## Computed net spin moment per atom and ionisation energy for films with (100) faces

The table lists the net spin moment per atom and ionisation energy of 8 films with (100) faces, as calculated with PBEsol in Quantum ESPRESSO 7.5.

```
crystal        crystal structure   film  net moment per atom (μB)  ionisation energy (eV)
CoF2(100)                 rutile  4.6 Å                       1.0                     5.6
CsCrCl3(100)                C2/m  6.2 Å                       0.8                     3.1
LiMnPO4(100)                 I-4  7.2 Å                       0.7                     5.6
NbMnO4(100)                I-4m2  3.9 Å                       0.7                     6.4
NbCrO4(100)                I-4m2  7.7 Å                       0.5                     4.8
LiCoPO4(100)                 I-4  7.1 Å                       0.4                     5.5
Li2VAlO4(100)               Pmmn  4.0 Å                       0.2                     2.7
LiNiO2(100)                 C2/m  4.7 Å                       0.2                     6.7
```

No consistent tendency links the ionisation energy to the net spin moment per atom among the listed crystals. Among the listed crystals, 4 contain lithium. Their mean net spin moment per atom is 0.4 μB, compared with 0.8 μB for the rest.